Computed band gap, ionisation energy and electron affinity for a set of films that contain gallium

For 11 films that contain gallium I computed the band gap, ionisation energy and electron affinity with LDA in GPAW. The table gives the results. I used structures that had been relaxed beforehand with PBEsol.

```json
[
  {"crystal": "GaN(110)", "crystal structure": "zinc blende", "film": "6.4 Å", "band gap (eV)": 1.7, "ionisation energy (eV)": 6.2, "electron affinity (eV)": 4.5},
  {"crystal": "Al5GaN6(10-10)", "crystal structure": "–", "film": "9 Å, Al at the surface", "band gap (eV)": 2.9, "ionisation energy (eV)": 6.1, "electron affinity (eV)": 3.3},
  {"crystal": "GaAlN2(11-20)", "crystal structure": "–", "film": "8 Å, Al at the surface", "band gap (eV)": 2.2, "ionisation energy (eV)": 6.0, "electron affinity (eV)": 3.9},
  {"crystal": "AlGaPN(11-20)", "crystal structure": "P3m1", "film": "3.5 Å", "band gap (eV)": 2.5, "ionisation energy (eV)": 5.8, "electron affinity (eV)": 3.4},
  {"crystal": "Al2GaP2N(100)", "crystal structure": "Imm2", "film": "3.6 Å", "band gap (eV)": 1.2, "ionisation energy (eV)": 5.6, "electron affinity (eV)": 4.4},
  {"crystal": "Ga2InP3(010)", "crystal structure": "Imm2", "film": "11.8 Å", "band gap (eV)": 0.8, "ionisation energy (eV)": 5.4, "electron affinity (eV)": 4.6},
  {"crystal": "Ga2AsP(010)", "crystal structure": "Cm", "film": "17.6 Å", "band gap (eV)": 1.1, "ionisation energy (eV)": 5.2, "electron affinity (eV)": 4.1},
  {"crystal": "GaInSb2(11-20)", "crystal structure": "P3m1", "film": "8.9 Å", "band gap (eV)": 0.9, "ionisation energy (eV)": 5.0, "electron affinity (eV)": 4.1},
  {"crystal": "GaAlSb2(11-20)", "crystal structure": "R3m", "film": "8.7 Å", "band gap (eV)": 0.7, "ionisation energy (eV)": 4.8, "electron affinity (eV)": 4.1},
  {"crystal": "GaSb(110)", "crystal structure": "–", "film": "9 Å, Sb at the surface", "band gap (eV)": 0.5, "ionisation energy (eV)": 4.7, "electron affinity (eV)": 4.3},
  {"crystal": "CsGaSe3(010)", "crystal structure": "P2_1/c", "film": "19.2 Å", "band gap (eV)": 1.7, "ionisation energy (eV)": 4.5, "electron affinity (eV)": 2.8}
]
```

Broadly, the band gap rises with the ionisation energy across the table, though not in every case. An exception to this tendency: Ga2InP3(010) has an ionisation energy of 5.4 eV, above the 4.5 eV of CsGaSe3(010), but its band gap (0.8 eV) is smaller than that of CsGaSe3(010) (1.7 eV). I find a further exception in AlGaPN(11-20) and GaN(110). For AlGaPN(11-20) I get an ionisation energy of 5.8 eV and a band gap of 2.5 eV, whereas GaN(110), with the higher ionisation energy of 6.2 eV, has a band gap of 1.7 eV, which is smaller. The largest band gap I found is that of Al5GaN6(10-10) (2.9 eV). The smallest band gap is that of GaSb(110) (0.5 eV).